A table of maximum zone-centre phonon frequency without LO shift and c-axis product of resistivity and mean free path for crystals that contain palladium

The following table gives 15 crystals that contain palladium together with their maximum zone-centre phonon frequency without LO shift and c-axis product of resistivity and mean free path, as obtained from PBEsol calculations run in VASP 6.6.1.

| crystal | structure | max. phonon at Γ, no LO shift (cm⁻¹) | c-axis product of resistivity and mean free path (×10⁻¹⁶ Ω m²) |
|---|---|---|---|
| Hf2Al3Pd | R-3m | 477.74 | 11.199 |
| V3Pd2 | I4/mmm | 328.84 | 17.777 |
| Pd2SiGe | P4/mmm | 304.08 | 6.765 |
| Cu2PdSn | P-6m2 | 280.92 | 8.509 |
| FePd3 | P4/mmm | 260.68 | 14.839 |
| SrPd5 | P6/mmm | 251.79 | 6.994 |
| Cu3Pd | I4/mmm | 249.94 | 7.940 |
| PdRh | P4/mmm | 233.43 | 3.688 |
| Pd3Mo | I4/mmm | 225.09 | 19.973 |
| Ag3Pd | I4/mmm | 193.25 | 9.278 |
| PdPtTe4 | P-3m1 | 188.36 | 14.562 |
| InAuPdSb | P3m1 | 183.24 | 15.976 |
| GaAuPdSn | P3m1 | 179.31 | 10.719 |
| Au3Pd | I4/mmm | 176.06 | 9.773 |
| In4AuPd | P4/mmm | 166.56 | 11.264 |

The c-axis product of resistivity and mean free path ranges from 3.688 ×10⁻¹⁶ Ω m² for PdRh up to 19.973 ×10⁻¹⁶ Ω m² for Pd3Mo. The c-axis product of resistivity and mean free path and the maximum zone-centre phonon frequency without LO shift seem to vary independently in this set of crystals, with no clear pattern linking them. A similar c-axis product of resistivity and mean free path does not guarantee a similar maximum zone-centre phonon frequency without LO shift. Hf2Al3Pd has 11.199 ×10⁻¹⁶ Ω m² and In4AuPd has 11.264 ×10⁻¹⁶ Ω m², yet their maximum zone-centre phonon frequency without LO shift values are 477.74 cm⁻¹ and 166.56 cm⁻¹.